The table below contains 9 titanium-doped crystals, together with their change in volume per atom, substitution energy and distance to the site's neighbours as calculated in UPET 0.3.1 with PET-OMat-S.

| crystal | crystal structure | defect | change in volume (%) | substitution energy (eV) | mean distance to neighbours (Å) |
|---|---|---|---|---|---|
| TaNb3CN3 | P4mm | Ti-doped, cell of 32 atoms | −0.59 | −1.225 | 2.2100 |
| HfNbC2 | Pmmm | Ti-doped, +0.8% biaxial strain in the (100) plane, cell of 32 atoms | −0.58 | 0.369 | 2.2508 |
| YC2 | Immm | Ti-doped, +1% biaxial strain in the (100) plane, cell of 24 atoms | −2.18 | 2.031 | 2.5179 |
| SrCaZr2Al8 | R3m | Ti-doped, cell of 48 atoms | −0.43 | 0.762 | 3.1839 |
| HfNbN2 | P-6m2 | Ti-doped, cell of 36 atoms | −0.84 | 0.030 | 2.2274 |
| TaNbC2 | P-6m2 | Ti-doped, cell of 32 atoms | −0.57 | −0.760 | 2.1350 |
| CoSi2 | fluorite | Ti-doped, cell of 24 atoms | 3.98 | 1.193 | 2.5571 |
| MoN | P6_3/mmc | Ti-doped, −0.8% biaxial strain in the (0001) plane, cell of 32 atoms | −0.33 | −3.003 | 2.1261 |
| GeTe | R3m | Ti-doped, cell of 32 atoms | −1.59 | −0.279 | 2.9357 |

- Of all crystals listed, Ti-doped SrCaZr2Al8 has the largest distance to the site's neighbours (3.1839 Å), while Ti-doped MoN has the smallest (2.1261 Å).
- Crystals with a larger distance to the site's neighbours tend to have a higher substitution energy as well.
- An exception is found in Ti-doped SrCaZr2Al8 and Ti-doped YC2: although the distance to the site's neighbours of Ti-doped SrCaZr2Al8 is larger (3.1839 Å against 2.5179 Å), its substitution energy is lower than that of Ti-doped YC2 (0.762 eV against 2.031 eV).
- Averaged over the 4 crystals that contain niobium, the distance to the site's neighbours is 2.2058 Å. For the remaining crystals the mean is 2.6641 Å.

The energies listed are those of neutral defects, with the pure elements as the reservoir for exchanged atoms.